## Work function, density of states near the Fermi level and surface energy of films with (11-20) faces that contain carbon

This table covers 11 films with (11-20) faces that contain carbon. For each, it gives the work function, density of states near the Fermi level and surface energy, calculated with PBE in Quantum ESPRESSO 7.5.

| crystal | crystal structure | film | work function (eV) | DOS within 0.2 eV of the Fermi level (states/eV per atom) | surface energy (J/m²) |
|---|---|---|---|---|---|
| TaVC(11-20) | P3m1 | 7.6 Å | 3.6 | 0.790 | 3.331 |
| TiWC(11-20) | P3m1 | 6.0 Å | 3.7 | 0.911 | 3.323 |
| ZrTiC2(11-20) | R-3m | 9.6 Å | 3.4 | 0.328 | 3.213 |
| ZrNbC2(11-20) | R-3m | 6.5 Å | 3.5 | 0.446 | 3.067 |
| Nb2C(11-20) | CdI2 type | 4.7 Å | 3.4 | 0.872 | 2.935 |
| Ta2Nb2CN3(11-20) | P3m1 | 4.5 Å | 4.0 | 0.842 | 2.904 |
| TiNb3C2N2(11-20) | P-6m2 | 7.6 Å | 4.0 | 0.707 | 2.900 |
| NbMoCN(11-20) | P3m1 | 4.4 Å | 4.0 | 0.444 | 2.582 |
| Ti2SnC(11-20) | P6_3/mmc | 6.3 Å | 3.6 | 0.874 | 2.028 |
| WSiC2(11-20) | P6_3mc | 4.7 Å | 4.7 | 0.329 | 1.975 |
| SiGe2C(11-20) | P3m1 | 5.4 Å | 5.0 | 0.595 | 0.832 |

A trend links the two properties. When the work function is larger, the surface energy is usually lower. Compare TaVC(11-20) with Nb2C(11-20). The work function of TaVC(11-20) is larger, at 3.6 eV against 3.4 eV. But its surface energy is higher, at 3.331 J/m² against 2.935 J/m².